Density, bulk modulus and mean nearest-neighbour distance of selected crystals that contain molybdenum

For 10 crystals that contain molybdenum I calculated density, bulk modulus and mean nearest-neighbour distance with LDA. The runs were done in Quantum ESPRESSO, and the results are in the table.

```
crystal	density (g/cm³)	bulk modulus (GPa)	mean nearest-neighbour distance (Å)
WMoN2 (Pmm2)	13.00	408.8	2.15
CrWMo2N4 (P-3m1)	10.85	400.8	2.10
PtWMo2 (P4/mmm)	15.87	314.2	2.75
AlRu2Mo (Heusler)	9.91	279.3	2.61
NiMo3 (Cu3Au type)	10.48	279.0	2.69
AgMo3 (Cu3Au type)	10.91	260.5	2.77
VMo (CsCl type)	8.93	258.2	2.61
NbMo (CsCl type)	9.82	244.2	2.75
RuMoSi (half-Heusler)	7.99	238.1	2.48
MoTeSe (P-6m2)	7.77	51.1	2.60
```

- Of all entries, WMoN2 has the highest bulk modulus, at 408.8 GPa. MoTeSe has the lowest, at 51.1 GPa.
- Crystals with a higher density tend to have a higher bulk modulus as well, though not without exceptions.
- The tendency breaks for AgMo3 and AlRu2Mo. Although the density of AgMo3 (10.91 g/cm³) is higher than that of AlRu2Mo (9.91 g/cm³), the bulk modulus of AgMo3 (260.5 GPa) is lower than that of AlRu2Mo (279.3 GPa).
- For the 3 entries that contain tungsten, the average bulk modulus comes to 374.6 GPa, and for the remainder to 230.1 GPa.